Table of shear modulus and longitudinal speed of sound for crystals of space group Pnma

The following table holds calculated values. It gives the shear modulus and longitudinal speed of sound for 20 crystals of space group Pnma. The calculations used PBEsol in the unnamed code.

```
crystal  shear modulus (GPa)  longitudinal speed of sound (km/s)
YScO3                     86                                7.62
ScTa3O9                   86                                5.56
NiSi                      85                                7.01
GdScO3                    85                                6.53
IrGe                      63                                4.40
GaIr                      50                                4.17
ThSi                      42                                4.15
LaScSe3                   31                                4.37
CaCuBi                    31                                3.58
TiO2                      25                                6.26
ZrO2                      24                                6.78
LaYSe3                    23                                3.96
Ca3GeS                    22                                5.13
ThPd                      21                                3.43
LaInSe3                   21                                3.66
Bi2SeS2                   14                                2.76
AgSbS                     13                                3.50
TlAgS                     13                                2.47
SnSeO4                    11                                2.79
CsSnCl3                    8                                2.68
```

The table shows a tendency. The longitudinal speed of sound mostly grows with the shear modulus. Compare IrGe with ZrO2. The shear modulus is higher for IrGe (63 GPa against 24 GPa). The longitudinal speed of sound is lower for IrGe (4.40 km/s against 6.78 km/s). This runs against the tendency. 6 crystals in the table contain oxygen. Their mean longitudinal speed of sound is 5.92 km/s. The mean for the other crystals is 3.95 km/s.